The mean nearest-neighbour distance and ionisation energy of 10 sheets that contain cobalt were calculated with rev-vdW-DF2 in VASP, and the results are collected in the following table.

| crystal | form | mean nearest-neighbour distance (Å) | ionisation energy (eV) |
|---|---|---|---|
| CoPS3 | 2 layers | 2.164 | 5.14 |
| CoAs2PCl2 | single layer | 2.228 | 5.20 |
| FeCoP2S6 | single layer | 2.111 | 5.29 |
| CoSbS3 | single layer | 2.322 | 5.39 |
| CrCoS2Br2 | 2 layers | 2.347 | 5.84 |
| CoNiBr4 | single layer | 2.536 | 5.97 |
| CoBr2 | parallel, Br over Co | 2.567 | 6.05 |
| CoCl2 | 3 layers | 2.415 | 6.38 |
| CoIrCl6 | 2 layers | 2.269 | 6.43 |
| CdCoCl4 | single layer | 2.479 | 6.64 |

Among these crystals, CoBr2 has the largest mean nearest-neighbour distance (2.567 Å) and FeCoP2S6 the smallest mean nearest-neighbour distance (2.111 Å). Mean nearest-neighbour distance and ionisation energy are positively correlated in this set: crystals whose mean nearest-neighbour distance is larger mostly have a higher ionisation energy. CoNiBr4 and CoIrCl6 run counter to this tendency. With 2.536 Å, CoNiBr4 has a larger mean nearest-neighbour distance than CoIrCl6 with 2.269 Å, but a lower ionisation energy: 5.97 eV compared with 6.43 eV. A further deviation concerns CoBr2. Its mean nearest-neighbour distance is larger than that of CdCoCl4 (2.567 Å against 2.479 Å), but its ionisation energy is nevertheless lower, at 6.05 eV compared with 6.64 eV for CdCoCl4.